Listed here are 6 crystals of three elements with their band gap and effective electron mass, calculated at the vdW-DF2 level using SIESTA. Before these calculations, I relaxed the crystal structures with r2SCAN+rVV10. Unlike the other columns, the mean atomic mass was not calculated but derived from the formula of each crystal.

```
crystal  structure  band gap (eV)  mean atomic mass (u)  electron mass (mₑ)
AlBN2         Pmm2           3.04                  16.5                0.57
GaBN2         Pmm2           2.66                  27.1                0.52
GePS3           Pc           2.24                  40.0                0.73
SiPS3           Pc           1.79                  31.0                0.74
InBN2         Pmm2           0.42                  38.4                0.25
ScBN2         Pmm2           0.40                  20.9                0.53
```

Across this set, the effective electron mass gives no reliable indication of the band gap.